Mean nearest-neighbour distance, net spin moment per atom and density of states near the Fermi level of crystals of space group P4/mmm

Below are 6 crystals of space group P4/mmm with their mean nearest-neighbour distance, net spin moment per atom and density of states near the Fermi level. Each value was calculated in GPAW with PBEsol.

| crystal | mean nearest-neighbour distance (Å) | net moment per atom (μB) | DOS within 0.2 eV of the Fermi level (states/eV per atom) |
|---|---|---|---|
| FePd6Pt | 2.6962 | 0.6 | 1.169 |
| Mn3Cu5Ag2 | 2.5768 | 1.1 | 0.596 |
| MnFeNi6 | 2.4665 | 1.2 | 0.771 |
| Fe2Co5Ni | 2.4524 | 1.7 | 1.107 |
| SrFeO2 | 2.0953 | 0.7 | 0.477 |
| La2VZnO6 | 2.0571 | 0.1 | 0.298 |

Among these crystals, the mean nearest-neighbour distance of FePd6Pt is largest, at 2.6962 Å. The mean nearest-neighbour distance of La2VZnO6 is smallest, at 2.0571 Å. Crystals with a larger mean nearest-neighbour distance mostly have a higher density of states near the Fermi level as well. There are exceptions. Compare Mn3Cu5Ag2 and Fe2Co5Ni. Mn3Cu5Ag2 has the larger mean nearest-neighbour distance, 2.5768 Å against 2.4524 Å. But its density of states near the Fermi level is lower, 0.596 states/eV per atom against 1.107 states/eV per atom.